# Density and volume per atom of crystals of three elements

Below are 11 crystals of three elements. Their density and volume per atom were calculated with BLYP+D4. The program was VASP. Unlike the other values, the mean atomic mass is fixed by the formula.

```
crystal         structure  mean atomic mass (u)  density (g/cm³)  volume per atom (Å³)
CsSnI3   cubic perovskite                 126.5              4.3                 48.96
CsPbCl3  cubic perovskite                  89.3              3.9                 37.69
CsAuBr3            I4/mmm                 113.9              5.3                 35.82
Sr3SnO              Pm-3m                  79.5              4.8                 27.55
SrAuSi3              I4mm                  73.8              6.2                 19.68
CsCaF3   cubic perovskite                  46.0              4.0                 19.29
BiClO              P4/nmm                  86.8              7.6                 18.97
BaZrO3   cubic perovskite                  55.3              6.0                 15.28
KTaO3    cubic perovskite                  53.6              6.8                 13.13
MnCrAs             P4/nmm                  60.6              7.9                 12.74
BPO4                  I-4                  17.6              2.8                 10.48
```

The volume per atom and the mean atomic mass tend to rise together. There may be exceptions. Not every pair follows the trend. For CsCaF3, the volume per atom is 19.29 Å³ and the mean atomic mass is 46.0 u. For MnCrAs, they are 12.74 Å³ and 60.6 u. So CsCaF3 has the larger volume per atom but the lower mean atomic mass. Compare SrAuSi3 with BiClO. The volume per atom is 19.68 Å³ for SrAuSi3 and 18.97 Å³ for BiClO. SrAuSi3 thus has the larger volume per atom. Its mean atomic mass is nevertheless lower, with 73.8 u versus 86.8 u. This is another exception. Group the crystals by whether they contain caesium. There are 4 that do, with a mean volume per atom of 35.44 Å³. The others have a mean volume per atom of 16.83 Å³.